The table lists 14 films with (110) faces with their band gap and surface energy. All values come from r2SCAN calculations run in GPAW 26.7.0.

| crystal | crystal structure | film | band gap (eV) | surface energy (J/m²) |
|---|---|---|---|---|
| Na3BrCl2(110) | I4/mmm | 5.7 Å | 5.63 | 0.169 |
| LiI(110) | rock salt | 8.5 Å | 4.43 | 0.193 |
| NaBr(110) | rock salt | 10.5 Å | 4.38 | 0.327 |
| TaAlO4(110) | I4_1md | 9.2 Å | 3.56 | 1.314 |
| SrCaTe2(110) | P4/mmm | 19.4 Å | 2.17 | 0.327 |
| AlAs(110) | zinc blende | 12.1 Å | 1.39 | 0.858 |
| HgSe(110) | zinc blende | 6.5 Å | 0.96 | 0.228 |
| Ir(110) | fcc | 12.2 Å | 0.00 | 3.093 |
| CaB6(110) | Pm-3m | 5.9 Å | 0.00 | 3.051 |
| YIr(110) | CsCl type | 14.3 Å | 0.00 | 1.601 |
| Ta(110) | bcc | 9.3 Å | 0.00 | 2.519 |
| BSb(110) | zinc blende | 5.5 Å | 0.00 | 1.337 |
| SbO2(110) | C2/c | 7.9 Å | 0.00 | 1.242 |
| KHg2(110) | Imma | 6.5 Å | 0.00 | 0.318 |

Put the band gap next to the surface energy. Where the band gap is larger, the surface energy is mostly lower. Not every pair follows this. For TaAlO4(110), the band gap is 3.56 eV, above the 0.00 eV of KHg2(110). But the surface energy of TaAlO4(110) is 1.314 J/m², which is higher than the 0.318 J/m² of KHg2(110). Here is another exception. NaBr(110) has the larger band gap, 4.38 eV against 0.96 eV for HgSe(110). Still, its surface energy is higher: 0.327 J/m² against 0.228 J/m².